**Calculated lattice parameter a and width of the top valence band of crystals of space group I-4**

The table below lists the lattice parameter a and width of the top valence band of 7 crystals of space group I-4, which we calculate with PBEsol in the unnamed plane-wave code.

```
crystal    a (Å)  top valence band width (eV)
CdIn2Te4    6.23                         1.03
In2HgTe4    6.23                         1.12
CdGa2Te4    6.11                         1.05
Al2CdS4     5.52                         0.46
ZnCu2GeS4   5.27                         0.99
AlPO4       5.03                         0.32
BAsO4       4.51                         0.50
```

As a rule, where the width of the top valence band is larger, the lattice parameter a is larger too. Compare CdGa2Te4 with CdIn2Te4: CdGa2Te4 has the larger width of the top valence band, 1.05 eV against 1.03 eV, while its lattice parameter a of 6.11 Å is smaller than the 6.23 Å of CdIn2Te4. At the top of the range for width of the top valence band stands In2HgTe4 with 1.12 eV. At the bottom stands AlPO4 with 0.32 eV. A mean width of the top valence band of 1.07 eV holds for the 3 crystals that contain tellurium, against 0.57 eV for the remaining ones.